Crystals that contain tin, calculated reflectance at 589 nm and volume per atom

Listed below are the reflectance at 589 nm and volume per atom of 10 crystals that contain tin. All values were obtained from calculations with r2SCAN+rVV10 in VASP 6.6.1.

```json
[
  {"crystal": "SnSe (Pnma)", "reflectance at 589 nm (%)": 47.6, "volume per atom (Å³)": 27.16},
  {"crystal": "TiSn3Se7S (Pm)", "reflectance at 589 nm (%)": 30.7, "volume per atom (Å³)": 25.05},
  {"crystal": "SnS (Cmcm)", "reflectance at 589 nm (%)": 49.2, "volume per atom (Å³)": 23.91},
  {"crystal": "SnS2 (P6_3mc)", "reflectance at 589 nm (%)": 25.9, "volume per atom (Å³)": 22.98},
  {"crystal": "SnPb5O8 (P-1)", "reflectance at 589 nm (%)": 18.9, "volume per atom (Å³)": 17.70},
  {"crystal": "Sn2O3 (R-3)", "reflectance at 589 nm (%)": 15.3, "volume per atom (Å³)": 16.76},
  {"crystal": "GeSn3O6 (R3)", "reflectance at 589 nm (%)": 14.5, "volume per atom (Å³)": 15.99},
  {"crystal": "Mg2ZnSn3O6 (Pm)", "reflectance at 589 nm (%)": 25.4, "volume per atom (Å³)": 15.44},
  {"crystal": "GeSnO3 (R-3)", "reflectance at 589 nm (%)": 14.1, "volume per atom (Å³)": 15.19},
  {"crystal": "Ge3SnO6 (R3)", "reflectance at 589 nm (%)": 13.5, "volume per atom (Å³)": 14.15}
]
```

For most entries, a higher reflectance at 589 nm is accompanied by a larger volume per atom. Mg2ZnSn3O6 and Sn2O3 run against this tendency. Although Mg2ZnSn3O6 has the higher reflectance at 589 nm (25.4 %, compared with 15.3 % for Sn2O3), its volume per atom of 15.44 Å³ is smaller than the 16.76 Å³ of Sn2O3. The lowest reflectance at 589 nm is obtained for Ge3SnO6, with 13.5 %, and the highest for SnS, with 49.2 %. SnS2 and Mg2ZnSn3O6 have nearly the same reflectance at 589 nm (25.9 % and 25.4 %), but clearly different values of the volume per atom (22.98 Å³ and 15.44 Å³).